For 11 crystals of three elements, the table lists Young's modulus and minimum direct gap as calculated at the PW91 level in VASP.

```
crystal	structure	Young's modulus (GPa)	minimum direct gap (eV)
Na3LiBr4	P-43m	9.4	4.29
AlB2N3	I-4m2	531.9	3.62
SiGeO4	Cmmm	392.6	2.59
KCdCl3	cubic perovskite	33.2	2.40
RbCdCl3	cubic perovskite	34.8	2.30
CsCdCl3	cubic perovskite	37.0	2.12
TiNiSn	half-Heusler	169.0	1.13
Li3AuO	Pm-3m	81.3	1.06
AlB2As3	I-4m2	180.3	0.70
GeSnO4	Cmmm	258.5	0.61
Si6GeSn	R3m	126.1	0.25
```

At the top end of minimum direct gap is Na3LiBr4 with 4.29 eV. At the bottom end is Si6GeSn with 0.25 eV. Sorting by Young's modulus does not bring the minimum direct gap into any clear order. Down the group, the minimum direct gap drops steadily: KCdCl3 2.40 eV, RbCdCl3 2.30 eV, CsCdCl3 2.12 eV.